Fermi velocity and density of states near the Fermi level for a set of crystals of space group Imm2

The following 9 crystals of space group Imm2 were calculated with PBE in SIESTA, and the table gives their Fermi velocity and density of states near the Fermi level. The crystal structures had been relaxed with PBEsol before these calculations. Mean atomic masses follow from the formula of each crystal and are not results of the calculations.

```
crystal  mean atomic mass (u)  mean Fermi velocity (×10⁵ m/s)  DOS within 0.2 eV of the Fermi level (states/eV per atom)
TaNbAsP                  94.9                             3.5                                                      0.161
Ta2GeTe                 140.5                             3.8                                                      0.236
In2BiBr                 129.6                             7.2                                                      0.292
Cu3Pt                    96.4                             6.5                                                      0.388
NiPtW                   145.9                             4.6                                                      0.582
PtRu3                   124.6                             3.9                                                      1.075
CoNiCu                   60.4                             2.4                                                      1.139
CoNiRu                   72.9                             2.5                                                      1.261
Ni3Pt                    92.8                             1.9                                                      1.799
```

The Fermi velocity ranges from 1.9 ×10⁵ m/s for Ni3Pt to 7.2 ×10⁵ m/s for In2BiBr. There is a tendency for the mean atomic mass to be higher in crystals whose Fermi velocity is higher, with some exceptions.

Cu3Pt and Ta2GeTe do not follow this tendency. Cu3Pt has the higher Fermi velocity (6.5 ×10⁵ m/s against 3.8 ×10⁵ m/s), but its mean atomic mass (96.4 u) is lower than that of Ta2GeTe (140.5 u). The mean Fermi velocity is 2.8 ×10⁵ m/s over the 4 crystals that contain nickel and 5.0 ×10⁵ m/s over all other entries.